The values of minimum direct gaps shown here for 13 crystals that contain sulfur come from LDA calculations carried out in Quantum ESPRESSO 7.5. For the structures, we used geometries relaxed with r2SCAN. The mean atomic mass depends only on the formula, so it is not an outcome of the calculations.

```json
[
  {"crystal": "ScAgTeS", "structure": "I2_12_12_1", "mean atomic mass (u)": 78.12, "minimum direct gap (eV)": 1.35},
  {"crystal": "Zn4Se3S", "structure": "P3m1", "mean atomic mass (u)": 66.31, "minimum direct gap (eV)": 1.14},
  {"crystal": "Mg4Se3S", "structure": "P3m1", "mean atomic mass (u)": 45.77, "minimum direct gap (eV)": 2.52},
  {"crystal": "LiInS2", "structure": "I-42d", "mean atomic mass (u)": 46.47, "minimum direct gap (eV)": 2.00},
  {"crystal": "Pb5Se3S2", "structure": "C2/m", "mean atomic mass (u)": 133.70, "minimum direct gap (eV)": 0.28},
  {"crystal": "Ga2TeS2", "structure": "I4_1md", "mean atomic mass (u)": 66.23, "minimum direct gap (eV)": 1.99},
  {"crystal": "ZnCd2HgS4", "structure": "Pm", "mean atomic mass (u)": 77.38, "minimum direct gap (eV)": 0.49},
  {"crystal": "Cd2SeS", "structure": "I-42d", "mean atomic mass (u)": 83.96, "minimum direct gap (eV)": 0.49},
  {"crystal": "LiIrS2", "structure": "P-3m1", "mean atomic mass (u)": 65.82, "minimum direct gap (eV)": 1.12},
  {"crystal": "ZnS", "structure": "P3m1", "mean atomic mass (u)": 48.72, "minimum direct gap (eV)": 1.89},
  {"crystal": "La2CdS4", "structure": "spinel", "mean atomic mass (u)": 74.07, "minimum direct gap (eV)": 0.91},
  {"crystal": "HfP2S6", "structure": "Fdd2", "mean atomic mass (u)": 48.09, "minimum direct gap (eV)": 2.29},
  {"crystal": "Mg2TeS", "structure": "I-42d", "mean atomic mass (u)": 52.07, "minimum direct gap (eV)": 2.26}
]
```

Mg4Se3S has the largest minimum direct gap in the table, at 2.52 eV, while Pb5Se3S2 has the smallest minimum direct gap, at 0.28 eV. There is a general tendency here: where the minimum direct gap is larger, the mean atomic mass is usually lower.

This does not hold for ScAgTeS and LiIrS2. The minimum direct gap of ScAgTeS is larger (1.35 eV against 1.12 eV), but its mean atomic mass of 78.12 u is higher than the 65.82 u of LiIrS2. Of the crystals in the table, 3 contain cadmium. Their mean minimum direct gap is 0.63 eV, while that of the others is 1.68 eV.